Below are mean nearest-neighbour distance, electron affinity and ionisation energy of 11 films with (010) faces, calculated with PBE using Quantum ESPRESSO 7.5.

| crystal | crystal structure | film | mean nearest-neighbour distance (Å) | electron affinity (eV) | ionisation energy (eV) |
|---|---|---|---|---|---|
| Nb2AsP(010) | Pc | 14.5 Å | 2.5347 | 4.0 | 4.040 |
| SnPb2S3(010) | P2_1/m | 6.3 Å | 2.6253 | 3.8 | 4.389 |
| Zn5Te2SeS2(010) | Imm2 | 6.2 Å | 2.4379 | 3.8 | 5.110 |
| Cs4RbF5(010) | C2/m | 8.5 Å | 2.8010 | 0.9 | 5.153 |
| Ga5AsP4(010) | Cm | 7.9 Å | 2.3699 | 4.0 | 5.289 |
| La2ScInO6(010) | P2_1/c | 11.5 Å | 2.1615 | 2.8 | 5.470 |
| ZnGeN2(010) | Pna2_1 | 16.2 Å | 1.8970 | 4.4 | 5.981 |
| NbVO5(010) | Cm | 3.7 Å | 1.7436 | 4.6 | 6.864 |
| CaCl2(010) | Pnnm | 6.5 Å | 2.6724 | 2.5 | 7.795 |
| TiO2(010) | Pnma | 5.7 Å | 1.8189 | 4.4 | 7.806 |
| SiO2(010) | Pna2_1 | 7.1 Å | 1.5892 | 4.4 | 8.047 |

Of all entries, Cs4RbF5(010) has the largest mean nearest-neighbour distance (2.8010 Å) and SiO2(010) the smallest (1.5892 Å). On the whole, electron affinity runs against mean nearest-neighbour distance: where the mean nearest-neighbour distance is larger, the electron affinity tends to be smaller. The trend does not hold for Nb2AsP(010) and La2ScInO6(010). Although the mean nearest-neighbour distance of Nb2AsP(010) is larger (2.5347 Å versus 2.1615 Å), its electron affinity is larger (4.0 eV versus 2.8 eV).